Here we consider 7 crystals of space group Pm and report their shear modulus, density and minimum optical phonon frequency, which were calculated at the PET-OMat-S level with UPET.

| crystal | shear modulus (GPa) | density (g/cm³) | min. optical phonon at Γ (cm⁻¹) |
|---|---|---|---|
| Ti4Nb4Si5Ge3 | 53 | 5.974 | 27 |
| Zr2PtWSi4 | 59 | 8.443 | 90 |
| Si3Sn3N8 | 57 | 4.826 | 79 |
| Au3Pd3Sn2 | 16 | 13.198 | 26 |
| AlIn7Sb2P6 | 27 | 4.678 | 27 |
| Co2PtIrSi4 | 85 | 9.648 | 99 |
| HfTi5C3N3 | 172 | 6.662 | 149 |

The shear modulus ranges from 16 GPa for Au3Pd3Sn2 to 172 GPa for HfTi5C3N3. Crystals with a higher shear modulus tend to have a higher minimum optical phonon frequency as well.